Calculated band gaps for crystals that contain magnesium

VASP was used with r2SCAN to calculate band gaps. The calculations cover 14 crystals that contain magnesium. The table below gives the results. LDA was used for an earlier relaxation of the crystal structures. The chemical formula alone gives the mean atomic mass. It is listed for reference, not as a calculated result.

```
crystal            band gap (eV)  mean atomic mass (u)
MgO (rock salt)            5.978                    20
Mg2HfGeO6 (R3)             4.983                    40
Mg2SiGeN4 (Pc)             4.251                    26
MgZnGe2O6 (R3)             3.907                    33
Mg3Zn5S8 (Pm)              3.149                    41
MgTiBi2O6 (R3)             3.000                    59
MgSn2O5 (Cmcm)             2.718                    43
Mg3Zn2Cd3S8 (Pm)           2.574                    50
MgGe2O4 (Imma)             1.463                    33
MgPbTeSe (P3m1)            1.152                   110
MgSn2O4 (C2/m)             0.862                    47
MgHgSe2 (R3m)              0.725                    96
MgZnCdHg3Te6 (P1)          0.721                   131
Mg4As2Se (P4/mmm)          0.000                    47
```

The band gap is largest for MgO (5.978 eV) and smallest for Mg4As2Se (0.000 eV). As a rule, the mean atomic mass is lower in crystals whose band gap is larger.

The tendency does not hold for every pair. For MgPbTeSe, the band gap is larger than for Mg4As2Se (1.152 eV and 0.000 eV), but the mean atomic mass is higher (110 u and 47 u). The comparison of MgTiBi2O6 with MgGe2O4 gives another exception. MgTiBi2O6 reaches the larger band gap of the two, with 3.000 eV for MgTiBi2O6 and 1.463 eV for MgGe2O4. For mean atomic mass, the value of MgTiBi2O6 is higher, with 59 u for MgTiBi2O6 and 33 u for MgGe2O4. The mean band gap is 0.626 eV for the 3 crystals that contain selenium and 3.055 eV for all others.